## Crystals that contain oxygen compared by minimum direct gap, effective electron mass and formation energy

Below are the minimum direct gap, effective electron mass and formation energy of 10 crystals that contain oxygen. All values come from PBEsol calculations run in VASP.

| crystal | structure | minimum direct gap (eV) | electron mass (mₑ) | formation energy (eV/atom) |
|---|---|---|---|---|
| CaMgAl4O8 | F-43m | 4.69 | 0.36 | -3.0484 |
| InGaZnO4 | R3m | 1.16 | 0.19 | -1.7346 |
| Mg3ZnSi2O8 | Pmc2_1 | 4.14 | 0.39 | -2.7081 |
| GaBiO3 | cubic perovskite | 1.89 | 0.19 | -1.4569 |
| Ba2SrTi3O9 | P4/mmm | 1.95 | 0.56 | -3.2378 |
| Al4AgAu3O8 | Imm2 | 0.73 | 0.60 | -2.0064 |
| Bi2TeO6 | R-3 | 2.70 | 0.62 | -1.1889 |
| LaAl2BiO6 | P4/nbm | 3.18 | 0.58 | -2.8183 |
| Nb6PbO16 | Amm2 | 2.30 | 0.54 | -2.6484 |
| NaLuHf2O6 | Pmm2 | 3.53 | 0.43 | -3.2707 |

The effective electron mass and the minimum direct gap appear unrelated in this table, at least in any clear way.